**Density, band gap and volume per atom of crystals of space group Cm**

The density, band gap and volume per atom below were calculated for 13 crystals of space group Cm with SCAN, using VASP. The mean atomic mass follows from the formula alone and was not calculated.

| crystal | density (g/cm³) | mean atomic mass (u) | band gap (eV) | volume per atom (Å³) |
|---|---|---|---|---|
| AlInO3 | 5.7 | 37.96 | 2.647 | 11.0 |
| AlInS3 | 3.8 | 47.60 | 1.950 | 21.0 |
| YAl3In4N8 | 5.6 | 46.32 | 1.305 | 13.7 |
| AlInSe3 | 5.1 | 75.74 | 1.065 | 24.4 |
| Ga5InAs3P3 | 4.8 | 65.09 | 0.961 | 22.3 |
| YSc3AlN5 | 4.6 | 32.08 | 0.803 | 11.6 |
| Al3Ga2InP2N4 | 4.4 | 37.77 | 0.212 | 14.4 |
| Ge4SnSe5 | 5.6 | 80.41 | 0.191 | 24.0 |
| TaVCr3N5 | 8.7 | 45.79 | 0.000 | 8.7 |
| Si3GeSnPb3 | 6.3 | 112.15 | 0.000 | 29.4 |
| Si4GeSn3 | 4.4 | 67.64 | 0.000 | 25.5 |
| TiNbCN | 6.6 | 41.70 | 0.000 | 10.5 |
| Si2Ge3Sn3 | 4.9 | 78.77 | 0.000 | 26.4 |

- Si3GeSnPb3 has the largest volume per atom in the table, 29.4 Å³, and TaVCr3N5 the smallest volume per atom, 8.7 Å³.
- A larger volume per atom tends to go with a higher mean atomic mass.
- YSc3AlN5 goes against this: its volume per atom is larger than that of TaVCr3N5 (11.6 Å³ against 8.7 Å³), yet its mean atomic mass is lower (32.08 u against 45.79 u).
- A further exception: with 14.4 Å³ against 10.5 Å³, Al3Ga2InP2N4 has a larger volume per atom than TiNbCN, yet a lower mean atomic mass (37.77 u against 41.70 u).
- Of the crystals, 5 contain nitrogen. Their mean volume per atom is 11.8 Å³, against 23.0 Å³ for the others.